For 9 crystals that contain molybdenum we compute the net spin moment per atom and degree of spin polarisation near the Fermi level with PBE, using Quantum ESPRESSO, and collect the results in the table below. The formula of each crystal fixes its mean atomic mass, so this column is not a computed result.

```
crystal,structure,mean atomic mass (u),net moment per atom (μB),degree of spin polarisation (%)
VMoSe4,Cmmm,77.1,0.1,11.73
Co3Mo,P-6m2,68.2,1.0,40.85
Nb3CoAgMo3,R3,91.7,0.2,10.72
TiCrMoN3,P3m1,39.6,0.4,20.52
CrMoO6,P4/mmm,30.5,0.0,29.53
Ba2CoMoO6,Fm-3m,52.6,0.3,100.00
FeMo2,Fmmm,82.6,0.7,9.21
MoO2,rutile,42.6,0.7,68.98
CoMoGe,P-62m,75.8,0.5,20.82
```

The degree of spin polarisation near the Fermi level and the mean atomic mass largely run against each other: where the degree of spin polarisation near the Fermi level is higher, the mean atomic mass is usually lower. One exception concerns Co3Mo and TiCrMoN3: Co3Mo has the higher degree of spin polarisation near the Fermi level, 40.85 % compared with 20.52 %, but its mean atomic mass, 68.2 u, is higher than the 39.6 u of TiCrMoN3. For the 3 crystals that contain oxygen, the degree of spin polarisation near the Fermi level averages 66.17 %. The remaining crystals average 18.98 %. For TiCrMoN3 the degree of spin polarisation near the Fermi level is 20.52 %, for CoMoGe it is 20.82 %, almost the same. The mean atomic mass, in contrast, differs clearly: 39.6 u and 75.8 u.